Below are calculated density and mean nearest-neighbour distance for 20 crystals of space group P2/m. The method throughout is CHGNet 0.3.0, and the code is the chgnet package. The mean atomic mass is not a calculated result. It follows directly from the formula.

```
crystal	density (g/cm³)	mean nearest-neighbour distance (Å)	mean atomic mass (u)
Si3Sn	3.5	2.43	50.74
Mg2ZnGe3S6	3.8	2.65	43.69
Li4CrFe3O8	4.1	2.08	23.46
Na2TiNiO4	4.2	2.10	27.07
TiV3O8	4.4	1.92	27.39
TiTaAl8	4.4	2.78	44.47
Si3GeO8	4.7	1.81	23.74
Zr3SiO8	5.0	1.98	35.81
Sn8SeS7	5.1	2.92	78.32
Ti6CN5	5.3	2.12	30.77
HfTi3O8	5.6	1.99	37.51
CsRbBi2F8	5.6	2.43	65.69
MnRhP4	5.6	2.26	46.96
Cd8SeS7	5.8	2.66	75.17
HfV3O8	5.8	1.92	38.28
Al6CoCu4Ir	6.6	2.49	55.60
HfSn3O8	7.3	2.09	55.22
CoCuPd2O4	7.4	1.94	49.91
FeNi	8.5	2.49	57.27
FeCoNiPd	9.5	2.56	69.97
```

On the whole, the mean nearest-neighbour distance goes up as the mean atomic mass goes up. Expect some exceptions. Take CsRbBi2F8 (mean atomic mass 65.69 u, mean nearest-neighbour distance 2.43 Å) and TiTaAl8 (mean atomic mass 44.47 u, mean nearest-neighbour distance 2.78 Å). The first has the higher mean atomic mass, but its mean nearest-neighbour distance is smaller, which goes against the trend. The largest mean nearest-neighbour distance belongs to Sn8SeS7, with 2.92 Å, and the smallest mean nearest-neighbour distance to Si3GeO8, with 1.81 Å.